The following table summarizes calculated band gap, ionisation energy and electron affinity for 7 films with (100) faces. The calculations employed HSE06@PBE as implemented in GPAW. The geometries used here were obtained from an earlier relaxation with PBE.

```
crystal         crystal structure    film  band gap (eV)  ionisation energy (eV)  electron affinity (eV)
KNaSe(100)                   Pnma   8.1 Å          2.473                    4.12                   1.645
BaS2(100)                    Cmmm   8.6 Å          1.926                    4.06                   2.130
Zn2CdS3(100)                I-4m2   5.9 Å          2.989                    6.62                   3.633
TaSi2BiO8(100)              I-4m2   3.4 Å          3.357                    7.45                   4.096
HfGeO4(100)                 I-4m2   3.9 Å          4.752                    9.12                   4.371
MgZnF4(100)                  Cmmm   6.7 Å          6.646                   11.04                   4.390
GeO2(100)                  rutile  15.6 Å          3.317                    9.65                   6.332
```

The largest electron affinity in the table, 6.332 eV, belongs to GeO2(100), and the smallest, 1.645 eV, to KNaSe(100). Crystals with a larger electron affinity tend to have a higher ionisation energy. One departure from the trend concerns BaS2(100) and KNaSe(100): the electron affinity of BaS2(100) is larger (2.130 eV versus 1.645 eV), yet its ionisation energy (4.06 eV) is lower than that of KNaSe(100) (4.12 eV). Separating the 3 crystals that contain oxygen from the rest gives mean electron affinity values of 4.933 eV and 2.950 eV, respectively.